Crystals of the Cu3Au type and their computed lattice parameter a, Debye temperature and density

For 12 crystals of the Cu3Au type, the following table gives the lattice parameter a, Debye temperature and density. These values come from calculations with PET-OMat-S, carried out in UPET.

```
crystal  a (Å)  elastic Debye temperature (K)  density (g/cm³)
AcLa3    5.377                         119.21              6.9
InAg3    4.236                         142.84              9.6
LaTl3    4.906                         143.23             10.6
NiAu3    4.013                         163.91             16.7
MgPd3    3.968                         245.47              9.1
MnPt3    3.923                         277.12             17.6
ZrZn3    4.071                         299.85              7.1
Cd3Mo    4.240                         300.60              9.4
Cu3Pt    3.717                         319.70             12.5
PdIr3    3.886                         347.02             19.3
Ni3Pd    3.634                         416.22              9.8
Ni3Ru    3.599                         434.52              9.9
```

Ni3Ru stands out with a Debye temperature of 434.52 K, the highest in the table, while the Debye temperature of AcLa3, at 119.21 K, is the lowest. As a tendency, the crystals whose lattice parameter a is larger show a lower Debye temperature, even if a few do not fit. Compare Cd3Mo with NiAu3: Cd3Mo has the larger lattice parameter a, 4.240 Å against 4.013 Å, while its Debye temperature of 300.60 K is higher than the 163.91 K of NiAu3.